Mean nearest-neighbour distance and formation energy across crystals that contain bismuth

Using Quantum ESPRESSO and PBE, the mean nearest-neighbour distance and formation energy were calculated for 9 crystals that contain bismuth, as listed in the table below.

| crystal | structure | mean nearest-neighbour distance (Å) | formation energy (eV/atom) |
|---|---|---|---|
| NaTi2BiO6 | P4/mmm | 2.095 | −2.3706 |
| Zr4Co4Bi3Sb | P-43m | 2.667 | −0.4906 |
| BiSbTe3 | Immm | 3.121 | −0.0265 |
| SrLaBi | I4/mmm | 3.479 | −0.7665 |
| Al2BiAs | R3m | 2.565 | −0.1435 |
| Bi4SbBrO4 | C2/m | 2.518 | −0.8377 |
| AlRu2BiO6 | R3 | 2.005 | −1.2450 |
| Bi4P | I4/mmm | 3.213 | 0.2451 |
| In2Ni3Bi2 | C2/m | 2.708 | −0.0333 |

In general, where the formation energy is higher, the mean nearest-neighbour distance is larger too, with some exceptions. It does not hold for In2Ni3Bi2 and SrLaBi. Here the crystal with the higher formation energy, In2Ni3Bi2 (−0.0333 eV/atom against −0.7665 eV/atom), is also the one whose mean nearest-neighbour distance is smaller (2.708 Å against 3.479 Å). The 3 crystals that contain oxygen have a mean formation energy of −1.4844 eV/atom, the others one of −0.2025 eV/atom. The highest formation energy belongs to Bi4P, and the lowest to NaTi2BiO6.